Listed below are 9 films with (111) faces that contain chlorine with their band gap and mean nearest-neighbour distance. All values were calculated with r2SCAN, using VASP 6.6.1.

```
crystal,crystal structure,film,band gap (eV),mean nearest-neighbour distance (Å)
Rb2PdCl6(111),Fm-3m,17.1 Å,1.5,2.5850
Rb2SnCl6(111),Fm-3m,5.8 Å,3.5,2.6641
CaCl2(111),fluorite,11.5 Å,5.7,2.9006
Cs2SnCl6(111),Fm-3m,11.9 Å,3.4,2.7201
Rb2TeCl6(111),Fm-3m,6.1 Å,3.0,2.7432
Cs2TeCl6(111),Fm-3m,18.1 Å,3.0,2.8059
Si3Cl(111),–,"9 Å, H-capped, Cl at the surface",1.2,2.2059
Rb2SbCl6(111),Fm-3m,5.8 Å,0.0,2.7175
BaCl2(111),fluorite,4.2 Å,5.9,3.1944
```

The smallest mean nearest-neighbour distance is that of Si3Cl(111), 2.2059 Å. The largest is that of BaCl2(111), 3.1944 Å. The tendency is for the mean nearest-neighbour distance to be larger in crystals whose band gap is larger. Not every pair follows the tendency. Rb2SnCl6(111) has a larger band gap than Rb2TeCl6(111) (3.5 eV and 3.0 eV), but its mean nearest-neighbour distance is smaller (2.6641 Å and 2.7432 Å).